Table of maximum atomic spin moment and gap between filled and empty levels for hydrogen interstitials

For 8 hydrogen interstitials, the maximum atomic spin moment and gap between filled and empty levels were calculated with LDA, using VASP 6.6.1, and are collected in the table.

```
crystal	crystal structure	defect	max. spin moment of an atom (μB)	gap between filled and empty levels (eV)
NaTaO3	P4/mbm	H interstitial, cell of 31 atoms	0.32	0.96
Mg3MnTe4	P-4m2	H interstitial, cell of 33 atoms	3.93	0.90
TaSbO5	Pm	H interstitial, cell of 29 atoms	0.34	0.81
SiO2	P3_121	H interstitial, cell of 28 atoms	0.15	0.45
ZnS	zinc blende	H interstitial, cell of 33 atoms	0.19	0.00
GaAlN2	P3m1	H interstitial, cell of 37 atoms	0.23	0.00
BaSrTiSnO6	Pmm2	H interstitial, cell of 31 atoms	0.37	0.00
NiPtF6	R-3	H interstitial, cell of 33 atoms	1.52	0.00
```

The maximum atomic spin moment and the gap between filled and empty levels do not appear to be related in any clear way here.